For 9 crystals of the NiAs type I computed the lattice parameter c, electronic permittivity, maximum zone-centre phonon frequency without LO shift and band gap with PBEsol in VASP 6.6.1. The table gives the results.

<table>
<tr><th>crystal</th><th>c (Å)</th><th>electronic relative permittivity</th><th>max. phonon at Γ, no LO shift (cm⁻¹)</th><th>band gap (eV)</th></tr>
<tr><td>SrO</td><td>6.168</td><td>4.00</td><td>470.26</td><td>2.95</td></tr>
<tr><td>BaO</td><td>6.538</td><td>4.66</td><td>426.89</td><td>2.43</td></tr>
<tr><td>MgS</td><td>6.125</td><td>5.52</td><td>412.36</td><td>3.35</td></tr>
<tr><td>MgSe</td><td>6.390</td><td>6.71</td><td>369.58</td><td>2.37</td></tr>
<tr><td>GaN</td><td>5.044</td><td>8.84</td><td>594.75</td><td>1.19</td></tr>
<tr><td>MgTe</td><td>6.812</td><td>9.04</td><td>306.11</td><td>0.82</td></tr>
<tr><td>BeS</td><td>5.210</td><td>9.29</td><td>597.38</td><td>1.41</td></tr>
<tr><td>ZnS</td><td>5.819</td><td>10.85</td><td>292.85</td><td>0.27</td></tr>
<tr><td>BeSe</td><td>5.503</td><td>11.88</td><td>516.07</td><td>0.43</td></tr>
</table>

Most crystals with a higher electronic permittivity have a smaller band gap. One exception is MgS: its electronic permittivity is higher than that of SrO (5.52 against 4.00), yet its band gap is larger (3.35 eV against 2.95 eV).